**Volumes per atom of crystals of space group P4/mmm that contain oxygen**

The workflow computed volumes per atom for 6 crystals of space group P4/mmm that contain oxygen. It used LDA as the method and VASP as the program. The results are collected in the following table. The mean atomic mass is not a calculated result. It follows directly from the chemical formula. The volumes here come from LDA, which usually gives slightly smaller values than measured. The densities are slightly too high as a consequence.

```
crystal	mean atomic mass (u)	volume per atom (Å³)
O	16.00	9.0
TiO	31.93	15.2
CuO	39.77	10.4
Ba2YCu3O6	54.18	14.0
Ba2ScCuO4	55.89	16.3
LuBi2ClO4	86.55	15.6
```

For Ba2ScCuO4, the volume per atom is 16.3 Å³. No other crystal in the table reaches this value. At the other end, O has the smallest volume per atom, 9.0 Å³. Crystals with a higher mean atomic mass mostly have a larger volume per atom as well. Compare CuO with TiO. The mean atomic mass is 39.77 u for CuO and 31.93 u for TiO, so it is higher for CuO. The volume per atom is 10.4 Å³ for CuO and 15.2 Å³ for TiO, which is smaller for CuO.